The electron affinity and minimum direct gap of films that contain selenium

The table below lists the electron affinity and minimum direct gap of 11 films that contain selenium, all calculated with PBE+D3(BJ) in SIESTA 5.4.2. Before these calculations, the structures had been relaxed with PBEsol.

| crystal | crystal structure | film | electron affinity (eV) | minimum direct gap (eV) |
|---|---|---|---|---|
| ZnCdHg4Se6(010) | Cm | 19.2 Å | 4.92 | 0.51 |
| CdSe(10-10) | wurtzite | 7.4 Å | 4.17 | 1.57 |
| Mg3ZnSe4(11-20) | R-3m | 9.6 Å | 3.91 | 0.76 |
| CdHg4Te4Se(11-20) | R3m | 9.1 Å | 3.90 | 1.07 |
| MgCd4Se5(100) | I-4m2 | 6.4 Å | 3.71 | 1.82 |
| BaSeS3(001) | P2_1/m | 13.6 Å | 3.61 | 1.02 |
| MgCdSe2(110) | I-42d | 6.4 Å | 3.58 | 2.29 |
| Mg3TeSeS(100) | Imm2 | 10.7 Å | 3.19 | 2.26 |
| MgZnSeS(11-20) | R3m | 6.0 Å | 3.11 | 2.78 |
| Bi2SeO2(101) | I4/mmm | 7.4 Å | 2.91 | 1.84 |
| KNaSe(110) | half-Heusler | 7.7 Å | 1.69 | 2.01 |

Look down the table and a trend appears: crystals whose minimum direct gap is larger usually have an electron affinity that is smaller. Not every crystal fits. MgCdSe2(110) has a minimum direct gap of 2.29 eV and Bi2SeO2(101) one of 1.84 eV, so the minimum direct gap of MgCdSe2(110) is larger. Yet the electron affinity of MgCdSe2(110) is larger: 3.58 eV against 2.91 eV. Among the 5 crystals that contain cadmium, the mean electron affinity is 4.06 eV. The remaining crystals average 3.07 eV.